Calculated density of states near the Fermi level and net spin moment per atom are given for 13 crystals that contain vanadium. The calculations used PBE and were run in SIESTA 5.4.2. The calculations were performed on structures previously relaxed with PBE+D3(BJ).

| crystal | structure | DOS within 0.2 eV of the Fermi level (states/eV per atom) | net moment per atom (μB) |
|---|---|---|---|
| VSnSe3S | Pm | 0.5 | 0.138 |
| ZrVSe2S2 | P-3m1 | 0.4 | 0.184 |
| NbVSe2S2 | P3m1 | 0.6 | 0.153 |
| HfVSe3S | Pm | 0.5 | 0.189 |
| VPd2Te4Se2 | P3m1 | 0.6 | 0.187 |
| HfVS4 | P2/m | 0.5 | 0.170 |
| VSnSe4 | P2/m | 0.6 | 0.153 |
| HfVS4 | C2/m | 0.5 | 0.168 |
| VWS4 | P-6m2 | 0.3 | 0.128 |
| VAgP2Se6 | C2 | 0.5 | 0.200 |
| VSnSe4 | P-3m1 | 0.5 | 0.187 |
| TiVSe3S | Pm | 0.5 | 0.167 |
| VInSe4 | P2/m | 0.6 | 0.093 |

The net spin moment per atom ranges from 0.093 μB for VInSe4 to 0.200 μB for VAgP2Se6. Sorting the crystals by net spin moment per atom gives no systematic ordering of the density of states near the Fermi level. ZrVSe2S2 and VPd2Te4Se2 have nearly the same net spin moment per atom (0.184 μB and 0.187 μB) but clearly different densities of states near the Fermi level (0.4 states/eV per atom and 0.6 states/eV per atom).